The following table contains the density of states near the Fermi level and work function of 12 films with (001) faces. These values were obtained by calculation with AM05, run in SIESTA. The crystal structures had been relaxed with PBE before these calculations were made.

```
crystal          crystal structure                     film  DOS within 0.2 eV of the Fermi level (states/eV per atom)  work function (eV)
Cr2Fe3Sb10(001)                  –   8 Å, Cr at the surface                                                      1.018                 3.9
WMo(001)                    P2_1/m                    5.2 Å                                                      1.055                 3.7
Ni3Au2Sn2(001)                C2/m                   15.1 Å                                                      0.735                 4.2
SrPtSi(001)                  P2_13                    9.8 Å                                                      0.518                 2.8
TiSi(001)                     Pnma                    7.5 Å                                                      1.053                 3.8
ZrTa2C3(001)                  Immm                    9.6 Å                                                      0.338                 4.1
TiN(001)                 rock salt                    8.5 Å                                                      0.553                 2.7
Fe4Co(001)                  I4/mmm                    7.1 Å                                                      1.217                 3.4
HfN(001)                 rock salt                   15.9 Å                                                      0.301                 2.0
Ti4AlSi3(001)                    –  10 Å, Al at the surface                                                      0.825                 3.9
ZrSi2(001)                    Cmcm                    5.5 Å                                                      0.499                 4.1
NiSi(001)                     Pnma                    5.6 Å                                                      0.609                 4.1
```

The highest density of states near the Fermi level in the table was that of Fe4Co(001) (1.217 states/eV per atom), and the lowest was that of HfN(001) (0.301 states/eV per atom). Knowing the density of states near the Fermi level of a crystal in this table gave little indication of its work function.